We run MACE 0.3.16 with MACE-MPA-0 on 9 crystals of space group C2 and report their calculated minimum optical phonon frequency and Debye temperature in the table.

| crystal | min. optical phonon at Γ (cm⁻¹) | elastic Debye temperature (K) |
|---|---|---|
| TiTa2Si4Ge2 | 113 | 535 |
| ZrTaSi2Ge2 | 110 | 474 |
| La3Y3Ta2O14 | 76 | 444 |
| Al8Cu3Rh | 92 | 405 |
| HfWO5 | 72 | 398 |
| FeNi2Pd2Pt | 88 | 361 |
| NiCu4Sn | 79 | 298 |
| Al2B3Sb5 | 78 | 289 |
| CuAuSn6Bi2 | 25 | 106 |

Crystals with a higher Debye temperature mostly have a higher minimum optical phonon frequency as well. An exception is La3Y3Ta2O14, whose Debye temperature of 444 K is higher than that of FeNi2Pd2Pt (361 K), while its minimum optical phonon frequency, 76 cm⁻¹, is lower than that of FeNi2Pd2Pt, 88 cm⁻¹.